**Calculated density and mean nearest-neighbour distance of crystals of space group R3m that contain selenium**

Each row gives density and mean nearest-neighbour distance for one of 9 crystals of space group R3m that contain selenium. The values come from PW91 calculations in VASP. These calculations do not tell us whether each crystal can be made. Some of them exist only on paper.

<table>
<tr><th>crystal</th><th>density (g/cm³)</th><th>mean nearest-neighbour distance (Å)</th></tr>
<tr><td>Cd2SnPb2Se5</td><td>7.12</td><td>2.9579</td></tr>
<tr><td>CdHgSeS</td><td>6.20</td><td>2.6197</td></tr>
<tr><td>MnHgSe2</td><td>6.12</td><td>2.5810</td></tr>
<tr><td>GeSe</td><td>5.32</td><td>2.6803</td></tr>
<tr><td>MnCdSe2</td><td>4.88</td><td>2.5774</td></tr>
<tr><td>ZnCdSeS</td><td>4.84</td><td>2.4384</td></tr>
<tr><td>MnZnSe2</td><td>4.68</td><td>2.5030</td></tr>
<tr><td>MgCdSeS</td><td>3.90</td><td>2.5187</td></tr>
<tr><td>Mg2SeS</td><td>2.67</td><td>2.4966</td></tr>
</table>

In most cases, the crystal with the higher density also has the larger mean nearest-neighbour distance. An exception: ZnCdSeS has a higher density than MgCdSeS (4.84 g/cm³ against 3.90 g/cm³), yet its mean nearest-neighbour distance of 2.4384 Å is smaller than the 2.5187 Å of MgCdSeS. Cd2SnPb2Se5 has the largest mean nearest-neighbour distance in the table, at 2.9579 Å. ZnCdSeS has the smallest, at 2.4384 Å.